**The elastic constant C12 and mean nearest-neighbour distance of crystals of four elements**

The table below lists the elastic constant C12 and mean nearest-neighbour distance of 10 crystals of four elements, all calculated with MACE-MPA-0 in MACE 0.3.16.

```
crystal     structure  C12 (GPa)  mean nearest-neighbour distance (Å)
TiTa8AlC6       P-6m2        193                                 2.28
Al2FeCo4W        R-3m        188                                 2.48
Ta3Nb4WC4        P3m1        179                                 2.18
Zn2CdCuO4        P3m1         96                                 2.02
KLaHf2O6       P4/mmm         85                                 2.22
KYHf2O6         Fm-3m         78                                 2.22
Rb2KTa3O9        P3m1         68                                 2.13
Ba3RhSbO7        I4mm         68                                 2.20
Li4AlAgPt2       R-3m         64                                 2.56
LiInAsCl          R3m         22                                 2.57
```

The elastic constant C12 does not appear to follow the mean nearest-neighbour distance in any clear way for this set of crystals. Compare Ta3Nb4WC4 and Ba3RhSbO7. Their mean nearest-neighbour distance hardly differs, at 2.18 Å and 2.20 Å, while their elastic constant C12 is clearly apart, at 179 GPa and 68 GPa. The largest mean nearest-neighbour distance belongs to LiInAsCl (2.57 Å), while Zn2CdCuO4 has the smallest (2.02 Å).

Calculations of this kind do not show whether all of these crystals can actually be made, and some of them exist only on paper.